# Maximum atomic spin moment and Fermi velocity of crystals of space group P3m1

Listed below are 13 crystals of space group P3m1, each with its maximum atomic spin moment and Fermi velocity, all calculated with r2SCAN as implemented in VASP 6.6.1. These calculations start from structures that had already been relaxed with PBEsol.

```
crystal   max. spin moment of an atom (μB)  mean Fermi velocity (×10⁵ m/s)
MnNiPt                               3.791                             5.4
MnCrSbP                              2.966                             4.5
CoNiPt                               2.001                             3.8
CrCuTeSe                             3.295                             3.5
CoNiCu                               1.896                             3.5
FeCoNi                               2.766                             3.0
Mn2PBr                               4.065                             3.0
FeCoPd                               3.019                             2.9
VMoN2                                0.659                             2.6
MnFeCo                               2.543                             2.6
EuGeP2                               6.416                             1.6
Ni2PCl                               0.800                             1.5
EuGeN2                               6.328                             1.3
```

The maximum atomic spin moment is largest for EuGeP2, at 6.416 μB, and smallest for VMoN2, at 0.659 μB. In these data, knowledge of the maximum atomic spin moment gives little indication of the Fermi velocity.